**Crystals that contain hafnium: volume per atom and formation energy**

The table covers 7 crystals that contain hafnium. For each one it lists the volume per atom and formation energy, as calculated in GPAW with PBE.

| crystal | structure | volume per atom (Å³) | formation energy (eV/atom) |
|---|---|---|---|
| CaHfO3 | cubic perovskite | 14.00 | -3.171 |
| Hf2SiSnO8 | Pc | 11.50 | -2.655 |
| Hf3N4 | I-43d | 15.74 | -1.386 |
| HfMnP | P4/nmm | 14.45 | -0.987 |
| ZrHfGe2S8 | Immm | 21.59 | -0.727 |
| HfNi2 | cubic Laves | 13.87 | -0.483 |
| HfSi3C4 | P3m1 | 11.90 | -0.092 |

Of all the crystals listed, ZrHfGe2S8 has the largest volume per atom (21.59 Å³) and Hf2SiSnO8 the smallest (11.50 Å³). In this table there is no clear relation between volume per atom and formation energy. The volume per atom hardly differs between CaHfO3 (14.00 Å³) and HfNi2 (13.87 Å³). The formation energy, on the other hand, does: -3.171 eV/atom against -0.483 eV/atom.